Here we gather the calculated formation energy, mean nearest-neighbour distance and band gap of 7 crystals that contain strontium. Every value was obtained with LDA using VASP.

```
crystal      structure  formation energy (eV/atom)  mean nearest-neighbour distance (Å)  band gap (eV)
SrLa         CsCl type                        0.25                               3.7209           0.00
SrHfGa10Fe2       Pmmm                       −0.34                               2.5257           0.00
BaSrSi12          Amm2                       −0.16                               2.4884           0.00
BaSrCuBrO2         R3m                       −2.30                               2.2421           2.38
KSrZrNbO6        F-43m                       −3.26                               2.1696           2.26
Sr2HfNbO6         I4/m                       −3.52                               2.1259           0.00
SrCaPt3O8          R3m                       −1.72                               2.0589           0.69
```

The two ends of the table in mean nearest-neighbour distance are SrLa, with 3.7209 Å, and SrCaPt3O8, with 2.0589 Å, the former having the largest mean nearest-neighbour distance and the latter the smallest mean nearest-neighbour distance. The table suggests that the formation energy follows the mean nearest-neighbour distance in the same direction, so that a larger mean nearest-neighbour distance generally goes along with a higher formation energy. KSrZrNbO6 and SrCaPt3O8 run against this tendency. KSrZrNbO6 has the larger mean nearest-neighbour distance (2.1696 Å against 2.0589 Å), while its formation energy of −3.26 eV/atom is lower than the −1.72 eV/atom of SrCaPt3O8.